The table lists the surface energy and mean nearest-neighbour distance of 11 films with (001) faces, calculated with PET-OMAD-S in UPET 0.3.1.

```
crystal       crystal structure    film  surface energy (J/m²)  mean nearest-neighbour distance (Å)
VNi2(001)                  Immm   3.8 Å                    2.9                                 2.43
Nb(001)                     bcc  14.7 Å                    2.4                                 2.79
ReP3(001)                  Pnma  12.9 Å                    2.1                                 2.25
HfC(001)              rock salt  16.1 Å                    1.9                                 2.27
ZrTa2C3(001)             I4/mmm  13.5 Å                    1.8                                 2.18
WO2(001)                 rutile   5.3 Å                    1.5                                 1.91
YGe3(001)                  Cmcm   5.8 Å                    1.1                                 2.61
MgC2(001)                I4/mmm  14.1 Å                    1.1                                 1.57
MgO(001)              rock salt  10.5 Å                    1.0                                 2.10
BaF2(001)                  Pnma   8.0 Å                    0.4                                 2.55
InTe(001)             rock salt   9.2 Å                    0.2                                 3.03
```

Knowing the mean nearest-neighbour distance of a crystal in this table says little about its surface energy. Mean nearest-neighbour distance ranges from 1.57 Å for MgC2(001) to 3.03 Å for InTe(001).